Calculated with PBE in VASP 6.6.1, the net spin moment per atom and density of 10 crystals of three elements are collected in the table below. PBE usually gives volumes slightly larger than measured, and so densities slightly too low.

```
crystal            net moment per atom (μB)  density (g/cm³)
GdFePt (Imma)                          3.06            12.61
HfFeGe (P-62m)                         0.28            11.06
HfNbFe4 (F-43m)                        0.97            10.04
NdRh2As2 (P4/nmm)                      0.70             8.97
ZnGaFe6 (P2/m)                         1.73             8.01
TmVO4 (I4_1/amd)                       0.33             5.86
Ba3Ti3O8 (C2/m)                        0.14             5.64
Ta2Cu2O7 (C2/m)                        0.00             4.90
Cu2NCl (P4_2)                          0.20             4.35
Ti4Al7Co (Pmmm)                        0.11             3.94
```

Net spin moment per atom ranges from 0.00 μB for Ta2Cu2O7 to 3.06 μB for GdFePt. In most cases, the crystals whose density is higher also have a larger net spin moment per atom. HfFeGe and ZnGaFe6 go against this tendency. The density of HfFeGe is higher (11.06 g/cm³ against 8.01 g/cm³), but its net spin moment per atom is smaller (0.28 μB against 1.73 μB). A mean net spin moment per atom of 1.51 μB is found for the 4 crystals that contain iron, against 0.25 μB for the others.